### Calculated Fermi velocity and density of states near the Fermi level of crystals that contain silver

Below are the Fermi velocity and density of states near the Fermi level of 13 crystals that contain silver. All values come from PW91 calculations run in FLEUR MaX-R8.1. The crystal structures used here had been relaxed beforehand with PBE.

```
crystal             mean Fermi velocity (×10⁵ m/s)  DOS within 0.2 eV of the Fermi level (states/eV per atom)
TmYAg2 (Heusler)                               1.1                                                        3.5
TiAl2Ag (P3m1)                                 2.3                                                        0.9
InAgSO (P3m1)                                  2.8                                                        0.4
Co2Ag (CdI2 type)                              4.2                                                        0.7
MnAl2Ag (P4/mmm)                               4.3                                                        0.5
CaAg (Cmcm)                                    5.3                                                        0.6
Ag2P (P6/mmm)                                  7.5                                                        0.4
Ag2Bi (P6/mmm)                                 8.5                                                        0.4
Ag3Pt (Cu3Au type)                             8.9                                                        0.3
Ag3Au (Cu3Au type)                            10.5                                                        0.3
InAg (P4/mmm)                                 12.4                                                        0.3
AgAu (R-3m)                                   13.2                                                        0.3
Zn2AgAu (Heusler)                             14.1                                                        0.2
```

Among these crystals, Zn2AgAu has the highest Fermi velocity (14.1 ×10⁵ m/s) and TmYAg2 the lowest (1.1 ×10⁵ m/s). With some exceptions, the crystals whose Fermi velocity is higher show a lower density of states near the Fermi level. The trend does not hold for CaAg and InAgSO. Although CaAg has the higher Fermi velocity (5.3 ×10⁵ m/s against 2.8 ×10⁵ m/s), its density of states near the Fermi level is higher: 0.6 states/eV per atom against 0.4 states/eV per atom.